The table lists the lattice parameter b and density of 9 crystals of space group P2/m that contain hafnium, as calculated with PBEsol in GPAW 26.7.0. Mean atomic masses are taken from the formulas and are not results of the calculations.

```
crystal    b (Å)  mean atomic mass (u)  density (g/cm³)
SrHf5       3.15                163.34            11.19
HfCrMo2     4.33                105.60            11.33
HfTiMo2     4.34                104.56            10.47
ZrHf3O8     3.22                 62.89             8.31
HfNb7N8     3.10                 58.81             9.22
Hf3SiO8     3.12                 57.63             8.40
ZrHf2TiO8   3.17                 52.01             7.18
Mg4HfSnO8   3.08                 37.32             5.51
HfSi3O8     2.82                 32.56             5.98
```

The lattice parameter b of HfTiMo2, 4.34 Å, is the largest value in the table. At the other end, 2.82 Å is obtained for HfSi3O8. Crystals with a higher mean atomic mass tend to have a larger lattice parameter b as well. An exception is found for SrHf5 and HfTiMo2: the mean atomic mass of SrHf5 is higher (163.34 u against 104.56 u), yet its lattice parameter b is smaller (3.15 Å against 4.34 Å). The 5 crystals that contain oxygen have a mean lattice parameter b of 3.08 Å, the others one of 3.73 Å.